**How crystals of three elements compare in degree of spin polarisation near the Fermi level, Fermi velocity and maximum atomic spin moment**

Using the unnamed code and RPBE, we calculated the degree of spin polarisation near the Fermi level, Fermi velocity and maximum atomic spin moment for 7 crystals of three elements, and the table shows the results. The structures themselves were not relaxed in these calculations. That step had been done earlier with PBEsol. Unlike the other properties, the mean atomic mass needs no calculation beyond simple arithmetic, since it comes straight from the formula.

| crystal | structure | mean atomic mass (u) | degree of spin polarisation (%) | mean Fermi velocity (×10⁵ m/s) | max. spin moment of an atom (μB) |
|---|---|---|---|---|---|
| CoNi2Pt | Cmmm | 92.8 | 69.75 | 2.56 | 1.9 |
| FeNi2Pt | Cmmm | 92.1 | 61.43 | 2.81 | 3.0 |
| MnNi2Pt | Cmmm | 91.9 | 9.11 | 3.48 | 3.5 |
| LaZn2Fe | P4/mmm | 81.4 | 43.72 | 2.69 | 2.4 |
| LaMnZn2 | P4/mmm | 81.2 | 12.94 | 3.81 | 3.4 |
| LaVZn2 | P4/mmm | 80.2 | 1.76 | 2.42 | 1.6 |
| Fe2NiRu | P4/mmm | 67.9 | 11.64 | 2.27 | 2.3 |

There is a clear tendency here for a higher degree of spin polarisation near the Fermi level to come with a higher mean atomic mass. Compare LaMnZn2 with MnNi2Pt. LaMnZn2 has a higher degree of spin polarisation near the Fermi level, 12.94 % against 9.11 %, and still its mean atomic mass, at 81.2 u, is lower than that of MnNi2Pt, at 91.9 u.